Below are minimum direct gap, effective hole mass and effective electron mass of 17 crystals of space group Cm. None of the values is measured. They were computed in VASP with r2SCAN. The geometries are PBEsol-relaxed. The formula determines the mean atomic mass. No calculation was involved.

| crystal | minimum direct gap (eV) | hole mass (mₑ) | electron mass (mₑ) | mean atomic mass (u) |
|---|---|---|---|---|
| Al2GaSb2As | 1.4 | 0.183 | 0.199 | 74 |
| Mg2ZnCdS4 | 2.7 | 0.580 | 0.225 | 44 |
| LuY3Si6N8O6 | 3.9 | 1.512 | 0.641 | 34 |
| Si3SnC4 | 2.7 | 0.660 | 0.360 | 31 |
| Si3GeC4 | 3.2 | 0.630 | 0.355 | 26 |
| Mg2ZnCdTe4 | 2.0 | 0.441 | 0.179 | 92 |
| Zn5Se2S3 | 2.2 | 0.395 | 0.175 | 58 |
| Si3Ge3SnC | 0.4 | 0.194 | 0.253 | 54 |
| ScInO3 | 3.5 | 2.977 | 0.401 | 42 |
| Si9Ge | 1.1 | 0.211 | 0.262 | 33 |
| Si3PbC4 | 1.9 | 0.615 | 0.455 | 42 |
| Al3GaSb3P | 0.8 | 0.197 | 0.125 | 68 |
| GaAl3N4 | 4.1 | 0.704 | 0.282 | 26 |
| Al2GaSb2P | 1.2 | 0.202 | 0.246 | 66 |
| SiGe3Sn2N8 | 1.6 | 0.887 | 0.186 | 43 |
| YScGaN3 | 2.2 | 0.510 | 0.331 | 41 |
| Al3Ga2BN6 | 3.6 | 0.704 | 0.321 | 26 |

The largest effective hole mass belongs to ScInO3, at 2.977 mₑ. The smallest belongs to Al2GaSb2As, at 0.183 mₑ. Sorting by effective hole mass roughly sorts by minimum direct gap too. The crystals with a larger effective hole mass mostly show a larger minimum direct gap.

Compare SiGe3Sn2N8 with Mg2ZnCdS4. The effective hole mass of SiGe3Sn2N8 is larger, at 0.887 mₑ against 0.580 mₑ. The minimum direct gap of SiGe3Sn2N8 is smaller, at 1.6 eV against 2.7 eV. This breaks the trend. Split the table by whether the crystals contain antimony. The 3 that do average 0.194 mₑ in effective hole mass. The rest average 0.787 mₑ. Take Si3GeC4 0.630 mₑ, Si3SnC4 0.660 mₑ, Si3PbC4 0.615 mₑ. Only one element differs, each a row further down the same group. The effective hole mass shows no steady trend.